# Calculated formation energy and density of crystals of three elements

This table gives the formation energy and density of 10 crystals of three elements. The figures were calculated, using HSE06 within the unnamed code.

```
crystal   structure  formation energy (eV/atom)  density (g/cm³)
La3Sb2S       P-3m1                     -1.7728             6.09
AlAgSe2       I-42d                     -0.7688             4.90
TaNbMo4        Cmmm                     -0.1654            11.28
Fe2IrSn       F-43m                     -0.1545            11.87
Al2W3Mo3        R32                     -0.1527            12.30
Ta4NbMo        C2/m                     -0.0810            14.34
CdGeN2       Pna2_1                     -0.0004             6.77
Ti3Cu2W      P4/mmm                      0.0308             8.35
SiSnP2        I-42d                      0.0709             4.05
Sn4C3O         R-3m                      0.8434             7.88
```

The density ranges from 4.05 g/cm³ for SiSnP2 up to 14.34 g/cm³ for Ta4NbMo. The formation energy and the density show no obvious connection across these crystals.